The density, maximum zone-centre phonon frequency without LO shift, formation energy and minimum optical phonon frequency given here for 8 crystals of space group R3m are calculated values (PBE, VASP 6.6.1).

\begin{tabular}{lrrrr}
\hline
crystal & density (g/cm³) & max. phonon at Γ, no LO shift (cm⁻¹) & formation energy (eV/atom) & min. optical phonon at Γ (cm⁻¹) \\
\hline
ScBN2 & 3.4 & 976 & -0.65 & 132.4 \\
AlAgSeS & 4.2 & 510 & -0.55 & 45.8 \\
SrLi4TeC & 3.3 & 490 & -0.21 & 54.7 \\
Al4GaP5 & 2.6 & 463 & -0.59 & 67.2 \\
Al2In2Sb3As & 4.8 & 336 & -0.17 & 31.0 \\
Al3InSb4 & 4.5 & 312 & -0.14 & 34.2 \\
Zr2Co2BiSb & 9.0 & 238 & -0.60 & 111.8 \\
Zn3Cd2Te3Se2 & 5.4 & 217 & -0.51 & 22.6 \\
\hline
\end{tabular}

Al3InSb4 has the highest formation energy of all entries, -0.14 eV/atom, while ScBN2 has the lowest formation energy, -0.65 eV/atom. In general, the minimum optical phonon frequency is lower where the formation energy is higher. Compared with Zn3Cd2Te3Se2, Al3InSb4 has a higher formation energy (-0.14 eV/atom against -0.51 eV/atom) and nevertheless a higher minimum optical phonon frequency (34.2 cm⁻¹ against 22.6 cm⁻¹). A mean formation energy of -0.30 eV/atom is found for the 3 crystals that contain antimony, and one of -0.50 eV/atom for the rest. The slight overestimate of volumes that is usual for PBE leads to densities slightly below measured ones. Synthesizability is not addressed by calculations of this type, and some of these crystals are hypothetical.